**Calculated substitution energy and gap between filled and empty levels of point defects in crystals that contain lanthanum**

We calculated the substitution energy and gap between filled and empty levels of 8 point defects in crystals that contain lanthanum. The method was r2SCAN, and the program was the unnamed code. The results are in the table.

```
crystal    crystal structure                      defect  substitution energy (eV)  gap between filled and empty levels (eV)
La2MgGeO6                R-3  Si-doped, cell of 40 atoms                      -3.1                                      4.78
LaSbO4                  Pbcn  Ta-doped, cell of 48 atoms                      -5.5                                      3.92
La2Ti2O7              Cmc2_1   Y-doped, cell of 44 atoms                      -0.2                                      3.36
RbLaS2                  R-3m   Y-doped, cell of 28 atoms                       0.2                                      2.96
LaVO4                 P2_1/c  Hf-doped, cell of 24 atoms                       1.2                                      0.85
LiLa2FeO6                R-3  Rh-doped, cell of 40 atoms                       2.6                                      0.17
La2O3                  P-3m1  Cl-doped, cell of 30 atoms                       4.8                                      0.00
La5Pb3Cl            P6_3/mcm  Si-doped, cell of 36 atoms                       0.5                                      0.00
```

We saw a tendency in the table. Where the gap between filled and empty levels was larger, the substitution energy was mostly lower. The tendency failed for Rh-doped LiLa2FeO6 and Si-doped La5Pb3Cl. Rh-doped LiLa2FeO6 had a larger gap between filled and empty levels (0.17 eV against 0.00 eV). But its substitution energy of 2.6 eV was higher than the 0.5 eV of Si-doped La5Pb3Cl. The highest substitution energy belonged to Cl-doped La2O3. It came to 4.8 eV. The lowest belonged to Ta-doped LaSbO4, at -5.5 eV.

All defects were neutral. Atoms were exchanged with the pure elements to get the energies.